## Table of change in volume per atom and density of states near the Fermi level for point defects in crystals that contain tin

For this exercise we computed the change in volume per atom and density of states near the Fermi level of 8 point defects in crystals that contain tin with r2SCAN+D3(BJ), using the unnamed plane-wave code, and collected the results in the following table.

<table>
<tr><th>crystal</th><th>crystal structure</th><th>defect</th><th>change in volume (%)</th><th>DOS within 0.4 eV of the Fermi level (states/eV per atom)</th></tr>
<tr><td>CdSn5O6</td><td>Pmm2</td><td>N-doped, cell of 24 atoms</td><td>0.47</td><td>0.09</td></tr>
<tr><td>MgSnAs2</td><td>R3m</td><td>Te-doped, cell of 28 atoms</td><td>2.49</td><td>0.12</td></tr>
<tr><td>Sn2TeSeS2</td><td>Cm</td><td>As-doped, cell of 24 atoms</td><td>-0.43</td><td>0.24</td></tr>
<tr><td>SnO</td><td>P4/nmm</td><td>25% N</td><td>-3.20</td><td>0.18</td></tr>
<tr><td>CdSnTe3</td><td>R3m</td><td>25% Sb</td><td>0.11</td><td>0.51</td></tr>
<tr><td>CdAg5Sn2</td><td>Pmm2</td><td>Hg-doped, cell of 32 atoms</td><td>0.30</td><td>0.26</td></tr>
<tr><td>NbSn2Se3S3</td><td>P3m1</td><td>Te-doped, cell of 36 atoms</td><td>1.14</td><td>0.24</td></tr>
<tr><td>CuAuSn2</td><td>P312</td><td>16.7% Ag</td><td>1.69</td><td>0.33</td></tr>
</table>

Of all the crystals here, CdSnTe3 with 25% Sb has the highest density of states near the Fermi level (0.51 states/eV per atom), while N-doped CdSn5O6 has the lowest (0.09 states/eV per atom). A plot of the density of states near the Fermi level against the change in volume per atom would show the points scattered without a clear trend.